### Density of states near the Fermi level, mean nearest-neighbour distance, density and formation energy calculated for crystals of space group P-6m2

Calculated values of density of states near the Fermi level, mean nearest-neighbour distance, density and formation energy are given below for 18 crystals of space group P-6m2. All were obtained with r2SCAN using VASP.

```
crystal	DOS within 0.2 eV of the Fermi level (states/eV per atom)	mean nearest-neighbour distance (Å)	density (g/cm³)	formation energy (eV/atom)
ZrTiInC	0.3	2.43	6.59	-0.8117
ZrHf2NbN4	0.4	2.24	10.86	-1.7731
InAgPb2	0.4	2.92	9.38	0.0768
Sc3Hf	1.7	3.17	5.40	0.0146
TaNbRuC	0.6	2.32	11.64	-0.4566
Ag2AuSb	0.3	2.91	11.08	0.1431
TiNbN2	0.6	2.18	6.79	-1.4970
TaAlCo6	1.0	2.48	10.00	-0.0673
Ti4AlSnC2	0.3	2.32	5.21	-0.8243
Na2NCl	0.3	2.35	2.15	-1.0067
Pd4PtGe	0.7	2.60	12.65	-0.1877
BaSrCo2O6	0.4	2.05	5.85	-2.0560
InCu3PdBi	0.3	2.60	10.06	0.0944
HfTa3	1.3	2.95	15.55	0.3056
SrAg4CS	0.2	2.37	6.33	0.4402
Zn2PH	0.0	2.30	4.22	0.0874
InCo4Bi	1.2	2.46	10.42	0.4950
TaNb2N3	0.1	2.23	10.43	-1.3723
```

Of all entries, the formation energy is highest for InCo4Bi (0.4950 eV/atom) and lowest for BaSrCo2O6 (-2.0560 eV/atom). Crystals with a higher formation energy tend to have a larger mean nearest-neighbour distance as well. An exception is formed by InCo4Bi and Sc3Hf: the formation energy of InCo4Bi (0.4950 eV/atom) is higher than that of Sc3Hf (0.0146 eV/atom), yet its mean nearest-neighbour distance (2.46 Å) is smaller than that of Sc3Hf (3.17 Å).